Table of maximum atomic spin moment and maximum gap near the Fermi level for point defects in crystals that contain nitrogen

Each of the 7 point defects in crystals that contain nitrogen in the table was calculated with HSE06 in VASP, and the columns give the resulting maximum atomic spin moment and maximum gap near the Fermi level. A prior relaxation with PBE provided the crystal structures for these calculations.

```
crystal    crystal structure                                     defect  max. spin moment of an atom (μB)  max. gap near the Fermi level (eV)
Y3In2N5                 R-3m                 Pb-doped, cell of 30 atoms                              0.16                                0.76
InN                 wurtzite                                     25% Eu                              5.96                                1.12
Y2Sc3InN6                 Cm  Y vacancy (site 1 of 2), cell of 23 atoms                              0.33                                1.38
Si2GeN4                I-42d                N vacancy, cell of 27 atoms                              0.23                                1.39
Ge3N4                  Fd-3m                                    6.25% C                              0.30                                1.53
Si5GeN8                   Pm                 Bi-doped, cell of 42 atoms                              0.19                                1.87
Si3Ge3N8                 P-6                                   11.1% Sb                              0.20                                2.40
```

The data give no sign of a clear connection between maximum gap near the Fermi level and maximum atomic spin moment. The largest maximum atomic spin moment in the table belongs to InN with 25% Eu (5.96 μB), the smallest to Pb-doped Y3In2N5 (0.16 μB). A mean maximum atomic spin moment of 2.15 μB holds for the 3 crystals that contain indium, and a mean of 0.23 μB for all others.